**Defect formation energy and density of states near the Fermi level across point defects in crystals that contain scandium**

Quantum ESPRESSO calculations at the LDA level gave the defect formation energy and density of states near the Fermi level of the 6 point defects in crystals that contain scandium listed here.

| crystal | crystal structure | defect | defect formation energy (eV) | DOS within 0.4 eV of the Fermi level (states/eV per atom) |
|---|---|---|---|---|
| ScN | rock salt | Sc vacancy, cell of 31 atoms | 5.382 | 0.25 |
| ScAl3 | Cu3Au type | Sc vacancy, cell of 31 atoms | 2.632 | 0.34 |
| YSc5N6 | P-3m1 | H interstitial, cell of 37 atoms | 0.291 | 0.06 |
| ScZr2C3 | I4/mmm | B interstitial, cell of 31 atoms | -0.158 | 0.24 |
| Li5ScTeN2 | P4/mmm | Sc interstitial, cell of 37 atoms | -0.780 | 0.20 |
| Sc2ZrAs2Se2 | Pmmm | Sc-on-Se antisite (next to 2 Sc and 2 Zr), cell of 28 atoms | -0.946 | 0.33 |

The density of states near the Fermi level ranges from 0.06 states/eV per atom for the H interstitial in YSc5N6 to 0.34 states/eV per atom for the Sc vacancy in ScAl3. There is no evident relation between density of states near the Fermi level and defect formation energy in these data. The density of states near the Fermi level averages 0.17 states/eV per atom over the 3 crystals that contain nitrogen and 0.30 states/eV per atom over all others.

Only neutral defects are considered, and atoms are exchanged with the pure elements in computing their energies.